### Density and density of states near the Fermi level for a set of crystals that contain gallium

For this report I calculated the density and density of states near the Fermi level of 8 crystals that contain gallium, using PBEsol in VASP, and the results are gathered in the table below.

```
crystal,density (g/cm³),DOS within 0.2 eV of the Fermi level (states/eV per atom)
BaMgGa3 (I-4m2),5.354,0.356
Ga4InSb4As (R3m),5.554,0.055
GaAgSO (P3m1),5.761,0.388
LaGa2 (I4_1/amd),6.696,0.774
Ti3Ga4Mo3 (Amm2),7.758,0.426
DyGa5Co (P4/mmm),8.212,0.964
LuYGa2In4 (Pmm2),8.214,0.399
Mn4Ga5Ni (P4/mmm),8.276,0.480
```

Broadly speaking, the density of states near the Fermi level and the density rise together, though there are some exceptions. One exception concerns LaGa2 and LuYGa2In4. The density of states near the Fermi level is higher for LaGa2 (0.774 states/eV per atom) than for LuYGa2In4 (0.399 states/eV per atom), while the density of LaGa2, at 6.696 g/cm³, is lower than that of LuYGa2In4, at 8.214 g/cm³. The density ranges from 5.354 g/cm³ for BaMgGa3 up to 8.276 g/cm³ for Mn4Ga5Ni.